For 19 crystals of space group C2, I calculated the volumes per atom with PET-OMat-S as implemented in UPET. The results are collected in the following table. Note on the mean atomic mass: it follows from the formula and does not depend on the calculations.

| crystal | mean atomic mass (u) | volume per atom (Å³) |
|---|---|---|
| Ge7SnPb6 | 133.59 | 32.91 |
| AlGa2In3Sb6 | 103.45 | 33.22 |
| Al2Ga3In4BSb10 | 97.54 | 31.10 |
| In2Cu2Te3S | 96.45 | 28.54 |
| AlGaIn2BSb5 | 94.60 | 29.76 |
| TaSiGe | 93.89 | 15.57 |
| ZnHg2S3 | 93.79 | 25.54 |
| Zn6TeSe3S2 | 68.41 | 23.32 |
| Ga4Ag2As2SeS3 | 68.30 | 23.40 |
| Al8Ag2PtRu | 60.65 | 16.67 |
| Zr2HfO6 | 50.77 | 25.32 |
| Ti2FeSeS2 | 49.11 | 15.64 |
| SiGe3S8 | 41.87 | 24.58 |
| Si3GeSn2N8 | 36.17 | 11.80 |
| BaCuB2O5 | 33.61 | 13.72 |
| NaVP2S7 | 32.75 | 26.43 |
| Si3Ge3N8 | 29.59 | 10.67 |
| SiGeO4 | 27.45 | 16.12 |
| Li8V2SbAsO12 | 22.75 | 9.38 |

In this set, the volume per atom is largest for AlGa2In3Sb6 and smallest for Li8V2SbAsO12. There is a general tendency for the mean atomic mass to be higher when the volume per atom is larger. This does not hold for NaVP2S7 and TaSiGe. Although the volume per atom of NaVP2S7 is larger (26.43 Å³ compared with 15.57 Å³), its mean atomic mass of 32.75 u is lower than the 93.89 u of TaSiGe. TaSiGe and Ti2FeSeS2 have nearly the same volume per atom (15.57 Å³ and 15.64 Å³), but clearly different mean atomic masses (93.89 u and 49.11 u). Separating the 4 crystals that contain indium from the rest gives mean volumes per atom of 30.66 Å³ and 19.40 Å³, respectively.